For 16 crystals that contain cobalt, GPAW calculations at the PBEsol level give the density and degree of spin polarisation near the Fermi level shown below.

```
crystal            density (g/cm³)  degree of spin polarisation (%)
Al3Co2Ir (P4/mmm)              9.0                            19.87
CoNi2Rh (Heusler)             10.0                            56.87
Fe2CoPd (Cmcm)                 9.4                            56.74
Al2CoCu3 (R-3m)                5.8                            34.95
TiCo2Ag (Pmm2)                 8.6                            24.42
AlCo3 (P-6m2)                  7.6                            29.22
MnCoNiPd (Pmm2)                9.5                            33.16
CoRu (P4/nmm)                 11.1                            12.37
InCo2Ge (Heusler)              9.5                            18.28
Fe4Co3Ni (P4/mmm)              8.6                            69.50
CoAg (NiAs type)              10.0                            73.14
CaCo2O6 (P-31m)                4.2                            95.00
FeCoNiPd (P2/m)                9.8                            67.48
FeCo2Pt (Pmm2)                12.7                            58.02
InCo2Ni (I4/mmm)               9.6                            72.68
Co2Ru (C2/m)                  10.6                             2.98
```

Here density says little about degree of spin polarisation near the Fermi level.